Table of net spin moments per atom for crystals of four elements

With HSEsol in the unnamed plane-wave code, we calculate the net spin moments per atom of 17 crystals of four elements and list them below. PBEsol supplies the relaxed structures on which these calculations rest. The formula gives the mean atomic mass directly, independent of the calculations.

```
crystal             mean atomic mass (u)  net moment per atom (μB)
Ba2VSbO6 (Pm)                       54.3                     0.080
TiMo3CN3 (P3m1)                     48.7                     0.086
TiMo3C2N2 (P3m1)                    48.5                     0.095
LaY2TiO6 (P3m1)                     46.1                     0.100
CsCuBrCl2 (Cmcm)                    69.5                     0.200
VTl2CS (P-6m2)                     100.8                     0.204
VIn2CS (P-6m2)                      64.9                     0.208
ZrHfMo2O8 (C222)                    49.1                     0.333
Cs3V2CrF12 (Amm2)                   43.4                     0.389
CaTiAsBr (Pmm2)                     60.7                     0.488
Ba2NbFeO6 (P4/mmm)                  51.9                     0.500
NaLiCr2F8 (Immm)                    23.8                     0.500
Zn3CrAs2Cl2 (Cmm2)                  58.6                     0.500
La2VFeS6 (Fm-3m)                    57.7                     0.674
Sr2FeClO3 (P4/nmm)                  44.9                     0.714
Cr4InAuTe8 (F-43m)                 110.0                     0.853
CaFeSO (P6_3mc)                     36.0                     1.000
```

Of all entries, CaFeSO shows the largest net spin moment per atom (1.000 μB), while Ba2VSbO6 shows the smallest net spin moment per atom (0.080 μB). In this table, the mean atomic mass and the net spin moment per atom show no clear relation. On average, the net spin moment per atom is 0.722 μB for the 4 crystals that contain iron and 0.310 μB for the others.